Ionisation energy and minimum direct gap of films with (110) faces from calculation

We calculated the ionisation energy and minimum direct gap of 12 films with (110) faces with HSE06 in Quantum ESPRESSO. The results are collected in the table. The structures used here had been relaxed with PBE in a previous step.

| crystal | crystal structure | film | ionisation energy (eV) | minimum direct gap (eV) |
|---|---|---|---|---|
| KBH4(110) | F-43m | 9.4 Å | 7.417 | 6.4 |
| KCl(110) | – | 8 Å, K at the surface | 6.389 | 5.3 |
| Rb2KCl3(110) | – | 8 Å, Rb at the surface | 6.155 | 5.2 |
| KNa2Cl3(110) | – | 8 Å, Na at the surface | 6.906 | 4.6 |
| LiH(110) | rock salt | 11.4 Å | 5.014 | 4.1 |
| CsI(110) | – | 10 Å, Cs at the surface | 5.503 | 4.1 |
| CsRb2I3(110) | – | 10 Å, Rb at the surface | 5.655 | 3.9 |
| SrS(110) | rock salt | 12.8 Å | 4.708 | 3.0 |
| AlP(110) | zinc blende | 15.6 Å | 6.250 | 2.4 |
| BP(110) | zinc blende | 8.0 Å | 6.230 | 2.0 |
| ScN(110) | rock salt | 9.6 Å | 3.947 | 1.8 |
| Si(110) | Ia-3 | 14.1 Å, H-capped | 4.562 | 0.4 |

The ionisation energy and the minimum direct gap tend to rise together: a higher ionisation energy usually comes with a larger minimum direct gap. BP(110) does not follow this tendency: its ionisation energy is higher than that of LiH(110) (6.230 eV compared with 5.014 eV), yet its minimum direct gap is smaller (2.0 eV compared with 4.1 eV). Although the ionisation energy of Rb2KCl3(110) (6.155 eV) is close to that of BP(110) (6.230 eV), their minimum direct gap differs clearly: 5.2 eV against 2.0 eV.